## Calculated shear modulus, formation energy and mean nearest-neighbour distance of crystals that contain cadmium

MACE calculations at the MACE-MPA-0 level gave the shear modulus, formation energy and mean nearest-neighbour distance of 17 crystals that contain cadmium shown in the table.

```
crystal             shear modulus (GPa)  formation energy (eV/atom)  mean nearest-neighbour distance (Å)
CdHgC2O6 (R-3)                    18.59                      -1.314                               1.5139
Cd2SeSO8 (Amm2)                   22.52                      -1.285                               1.6955
Be3CdO4 (I-42m)                   77.52                      -2.229                               1.7550
CdAl2O4 (Pnma)                    54.05                      -2.494                               1.8457
CdCu2SiO4 (P-3m1)                 30.52                      -1.035                               1.9041
Cd2SiGeO6 (P2_1/c)               103.76                      -1.734                               1.9285
MgZn2CdO4 (P1)                    26.66                      -1.723                               2.0019
Mg4ZnCdO6 (P1)                    37.64                      -2.286                               2.0021
AlInCdO4 (R3m)                    42.13                      -2.032                               2.0172
CaZn2Cd3O6 (P3m1)                 21.03                      -1.542                               2.1159
Mg3CdO4 (C2/m)                    80.46                      -2.356                               2.1310
CdCuSeS (Pmm2)                    13.52                      -0.331                               2.3903
Mg2Zn3CdS6 (P31m)                 23.87                      -0.973                               2.3937
Mg2Cd4Se3S3 (P3m1)                15.25                      -0.856                               2.5861
ZnCdFeNi (Pmm2)                   33.97                       0.165                               2.6081
LiCdPtSn (F-43m)                  22.17                      -0.467                               2.8539
MgCd4Te5 (Imm2)                   11.89                      -0.570                               2.8555
```

Cd2SiGeO6 has the highest shear modulus (103.76 GPa) and MgCd4Te5 the lowest (11.89 GPa). For most crystals in the table, a higher formation energy corresponds to a lower shear modulus.

ZnCdFeNi has a higher formation energy than CdHgC2O6 (0.165 eV/atom against -1.314 eV/atom), but its shear modulus is higher (33.97 GPa against 18.59 GPa). For the 11 crystals that contain oxygen, the mean shear modulus is 46.81 GPa. The rest have a mean of 20.11 GPa. It should be kept in mind that these calculations do not establish whether each crystal can be made, and some are known only on paper.